Interlayer binding energy, ionisation energy, minimum direct gap and electron affinity of sheets that contain tellurium

Using rev-vdW-DF2 in VASP, we calculated the interlayer binding energy, ionisation energy, minimum direct gap and electron affinity of 7 sheets that contain tellurium, and the results are listed below.

<table>
<tr><th>crystal</th><th>form</th><th>binding energy of the two layers (J/m²)</th><th>ionisation energy (eV)</th><th>minimum direct gap (eV)</th><th>electron affinity (eV)</th></tr>
<tr><td>PbBi2Te4</td><td>parallel, Te over Bi</td><td>0.285</td><td>5.31</td><td>0.736</td><td>4.6</td></tr>
<tr><td>PbSb2Te4</td><td>parallel, Te over Te</td><td>0.183</td><td>5.12</td><td>0.722</td><td>4.5</td></tr>
<tr><td>SnSb2Te4</td><td>turned 180°, Te over Te</td><td>0.185</td><td>5.01</td><td>0.666</td><td>4.5</td></tr>
<tr><td>SnBiSbTe4</td><td>turned 180°, Te over a deeper Te</td><td>0.329</td><td>5.01</td><td>0.494</td><td>4.5</td></tr>
<tr><td>WTe2</td><td>turned 180°, Te over Te</td><td>0.228</td><td>4.92</td><td>1.133</td><td>3.8</td></tr>
<tr><td>GeBi2Te4</td><td>parallel, Te over Te</td><td>0.188</td><td>5.27</td><td>0.992</td><td>4.4</td></tr>
<tr><td>MoTe2</td><td>parallel, Te over Te</td><td>0.220</td><td>5.08</td><td>1.107</td><td>4.0</td></tr>
</table>

Crystals with a larger minimum direct gap tend to have a smaller electron affinity, though there are exceptions. Counterexample: PbBi2Te4, minimum direct gap 0.736 eV, electron affinity 4.6 eV, against SnSb2Te4, minimum direct gap 0.666 eV, electron affinity 4.5 eV. The minimum direct gap is larger for PbBi2Te4, the electron affinity larger.

Splitting the table, the 3 entries that contain antimony come out at a mean electron affinity of 4.5 eV, compared with 4.2 eV for the remainder. The table spans electron affinity values from 3.8 eV for WTe2 up to 4.6 eV for PbBi2Te4.